## Maximum atomic spin moments of crystals of space group C2/m

The table holds calculated maximum atomic spin moments. It covers 8 crystals of space group C2/m. The calculations used HSE06 in the unnamed plane-wave code. Unlike the other columns, the mean atomic mass follows from the formula.

<table>
<tr><th>crystal</th><th>max. spin moment of an atom (μB)</th><th>mean atomic mass (u)</th></tr>
<tr><td>Sr4MnPdO6</td><td>3.4</td><td>51</td></tr>
<tr><td>AlNi2Cu3O6</td><td>0.9</td><td>36</td></tr>
<tr><td>Fe2Ni4Pt3</td><td>3.6</td><td>104</td></tr>
<tr><td>FeRu5Sn6</td><td>3.2</td><td>106</td></tr>
<tr><td>BaSrCo4O6</td><td>0.9</td><td>46</td></tr>
<tr><td>Co8BC3</td><td>1.3</td><td>43</td></tr>
<tr><td>TaCo5</td><td>2.2</td><td>79</td></tr>
<tr><td>MnRu5Sn6</td><td>4.1</td><td>106</td></tr>
</table>

Of the crystals listed, 3 contain cobalt. Mean maximum atomic spin moment: 1.5 μB. Mean for the remainder: 3.0 μB. There is a positive tendency. Where the mean atomic mass is higher, the maximum atomic spin moment is mostly larger too. Compare FeRu5Sn6 and Fe2Ni4Pt3. The mean atomic mass of FeRu5Sn6 is higher: 106 u against 104 u. But its maximum atomic spin moment is smaller: 3.2 μB against 3.6 μB.